The formation energy and maximum atomic spin moment of 12 crystals of space group P-3m1 that contain fluorine, calculated at the PBE+U level with VASP, are listed in the table. The mean atomic mass column is determined by the formula of each crystal, not by the calculations.

```
crystal,mean atomic mass (u),formation energy (eV/atom),max. spin moment of an atom (μB)
Li6TiMn2F18,20,-3.07,3.0
Cs2FeAgF6,54,-2.59,4.4
Ti2MnAg6F18,42,-2.43,3.0
Na2CrO2F,25,-2.47,3.0
Li6TiCr2F18,20,-3.12,2.0
Na6TiV2F18,23,-3.21,1.0
Cs2LiCoF6,45,-2.80,3.2
K6TiMn2F18,27,-3.07,3.0
VFe2F9,28,-2.86,4.4
Na2MnF6,24,-2.81,3.0
Na6TiMn2F18,24,-3.02,3.0
Ti2CrCu6F18,32,-2.46,3.0
```

In most cases, the formation energy is higher where the mean atomic mass is higher. One counterexample is found in K6TiMn2F18, whose mean atomic mass is higher than that of Na2MnF6 (27 u against 24 u) while its formation energy is lower (-3.07 eV/atom against -2.81 eV/atom). With -2.43 eV/atom, the formation energy of Ti2MnAg6F18 is the highest in the set. The lowest formation energy, -3.21 eV/atom, is calculated for Na6TiV2F18.